Calculated minimum direct gap, electron affinity and ionisation energy for films that contain oxygen

This covers 7 films that contain oxygen. The minimum direct gap, electron affinity and ionisation energy in the table were all obtained from revPBE+D3(BJ) calculations in CP2K 2026.2. The atomic positions and cells were relaxed with PBE first, and the calculations here were run on those structures.

```
crystal           crystal structure    film  minimum direct gap (eV)  electron affinity (eV)  ionisation energy (eV)
Ba2PbO4(001)                 I4/mmm  20.1 Å                      1.1                   2.627                     3.8
GaInCu2O4(11-20)              P-3m1   8.0 Å                      0.2                   4.324                     4.5
LaGaO3(11-20)                  R-3c   8.4 Å                      2.7                   3.382                     6.0
GaInO3(100)                    C2/m  19.4 Å                      1.6                   4.986                     6.6
AlGaO3(11-20)                   R-3   7.4 Å                      2.2                   4.679                     6.9
Sn3PbO8(010)                   Cmmm  10.4 Å                      0.2                   7.037                     7.2
SnSiO4(110)                  C222_1   5.3 Å                      2.7                   5.845                     8.4
```

Broadly, the crystals with a higher ionisation energy are the ones with a larger electron affinity, though there are exceptions. It doesn't hold for LaGaO3(11-20) and GaInCu2O4(11-20). With 6.0 eV against 4.5 eV, LaGaO3(11-20) has the higher ionisation energy of the two, yet its electron affinity (3.382 eV) is smaller than that of GaInCu2O4(11-20) (4.324 eV). Of all the crystals listed, SnSiO4(110) has the highest ionisation energy and Ba2PbO4(001) the lowest ionisation energy: 8.4 eV and 3.8 eV, respectively.